## Crystals that contain cadmium: volume per atom and density

Volume per atom and density of 15 crystals that contain cadmium, from PET-MAD-S 1.6+D3(BJ) calculations in UPET. The mean atomic mass is not calculated but taken from the formula.

```
crystal                structure  volume per atom (Å³)  mean atomic mass (u)  density (g/cm³)
MgCdHg2Te4                  Pmm2                 34.31                   131              6.3
Zn2CdO3                     Imm2                 12.95                    49              6.2
Mg2CdHg3Te6                   C2                 34.16                   127              6.2
CdHgS2                    Pmn2_1                 25.37                    94              6.2
Cd4HgTe3Se2                  R3m                 32.14                   119              6.2
Cd2CuAg3Ge2Te8                C2                 30.76                   111              6.0
ZnCd5Te6                      R3                 33.32                   116              5.8
CdHgPCl                      R3m                 27.33                    95              5.8
Cd4Te2SeS                   Pmm2                 30.44                   102              5.6
Cd5Se2S3                     R3m                 26.25                    82              5.2
Cd5Se2S3                      Cm                 26.26                    82              5.2
RbCdF3          cubic perovskite                 16.94                    51              5.0
CdH2O2                     P-3m1                  9.77                    29              5.0
ZnCdCl4                     C2/m                 22.86                    53              3.9
Al2CdS4                      I-4                 22.24                    42              3.1
```

Mostly, a crystal with a higher mean atomic mass also has a larger volume per atom. For CdHgS2 the mean atomic mass is higher than for Cd5Se2S3 (Cm) (94 u, 82 u), but the volume per atom is smaller (25.37 Å³, 26.26 Å³). MgCdHg2Te4 has the largest volume per atom (34.31 Å³), and CdH2O2 has the smallest volume per atom (9.77 Å³).